**Calculated maximum atomic spin moment and gap between filled and empty levels for point defects in crystals that contain zinc**

Here are calculated maximum atomic spin moment and gap between filled and empty levels for 6 point defects in crystals that contain zinc. The calculations were done with rSCAN in VASP 6.6.1. I used structures that had already been relaxed with r2SCAN.

```
crystal    crystal structure                                      defect  max. spin moment of an atom (μB)  gap between filled and empty levels (eV)
Mg5ZnO6                 C2/m  Mg vacancy (site 3 of 3), cell of 23 atoms                               0.3                                     0.000
MgZnO2                    Cm  Mg vacancy (site 1 of 3), cell of 35 atoms                               0.3                                     0.000
MgZnCd2S4               P3m1                Zn vacancy, cell of 31 atoms                               0.4                                     0.170
ZnS                   P6_3mc                  Re-doped, cell of 36 atoms                               0.6                                     0.000
ZnCdO2                    Cm                                      25% Cu                               0.6                                     0.142
ZnH8Br2N4               C2/m          N-on-Br antisite, cell of 30 atoms                               1.2                                     1.974
```

Where the maximum atomic spin moment is larger, the gap between filled and empty levels is usually larger too. One case against the trend: for Re-doped ZnS the maximum atomic spin moment is 0.6 μB and the gap between filled and empty levels is 0.000 eV, for the Zn vacancy in MgZnCd2S4 the maximum atomic spin moment is 0.4 μB and the gap between filled and empty levels is 0.170 eV. The larger maximum atomic spin moment here comes with the smaller gap between filled and empty levels. Of the entries, 3 contain magnesium. Their mean maximum atomic spin moment is 0.3 μB, while the other crystals come to 0.8 μB.